Minimum direct gap and effective electron mass in a set of crystals that contain oxygen

The minimum direct gap and effective electron mass tabulated here were calculated for 20 crystals that contain oxygen. The calculations used PBE and were run in SIESTA 5.4.2.

```
crystal             minimum direct gap (eV)  electron mass (mₑ)
NbNO (I4_1md)                          1.44                0.40
YAlIn2O6 (R3)                          2.14                0.29
CaSnB2O6 (R-3)                         3.91                0.73
TiGe2O6 (C2)                           4.00                1.57
Hf2S3O (P2_1)                          1.56                0.86
ZrHfO4 (P2_1)                          3.69                1.50
ZrTi3O8 (C222)                         2.21                0.66
Y3AlO6 (R3)                            4.62                0.52
TlIO4 (F-43m)                          1.95                0.91
BaMgSeO (Pm)                           1.95                0.37
La2ScGaO6 (P4/mmm)                     2.92                0.67
YScAlInO6 (R3)                         3.78                0.44
SrTiAl2O6 (P-3m1)                      0.81                3.33
CaAgOF (P4/nmm)                        0.33                0.38
CdSiO3 (C2/m)                          2.10                0.33
MgZnSn2O6 (R3)                         1.94                0.22
LuAl3O6 (R-3)                          4.48                0.39
Mg3CdO4 (Pm-3m)                        2.86                0.24
ZrO2 (fluorite)                        3.74                0.81
SnSiO4 (P-3m1)                         1.42                0.41
```

In this table the minimum direct gap and the effective electron mass vary without any obvious connection to one another. At 3.33 mₑ, the effective electron mass of SrTiAl2O6 exceeds that of every other entry, and at 0.22 mₑ, the effective electron mass of MgZnSn2O6 is below all the rest. The 3 crystals that contain titanium have a mean effective electron mass of 1.85 mₑ, against 0.56 mₑ for the rest.